Using CP2K 2026.2 and LDA, I worked out the net spin moments per atom of 9 crystals of two elements. The results are gathered in the table. The geometries were relaxed beforehand, using PBE+D3(BJ). I include the mean atomic mass for reference. It depends only on the formula.

```
crystal,structure,net moment per atom (μB),mean atomic mass (u)
CrBr2,P-1,0.000,70.6
VSe2,P6_3/mmc,0.250,69.6
NiI2,R-3m,0.655,104.2
MnO2,I4_1/amd,1.000,29.0
CrI3,P3_112,0.750,108.2
NiBr2,R-3m,0.667,72.8
MnO2,Pnma,1.000,29.0
TiBr3,P-1,0.250,71.9
TiBr3,R-3,0.250,71.9
```

There is no obvious pattern connecting the mean atomic mass with the net spin moment per atom in this set. If I separate the 4 crystals that contain bromine from the others, their mean net spin moment per atom comes to 0.292 μB, compared with 0.731 μB. The mean atomic mass barely separates NiBr2 (72.8 u) from TiBr3 (P-1) (71.9 u). The net spin moment per atom does, at 0.667 μB against 0.250 μB.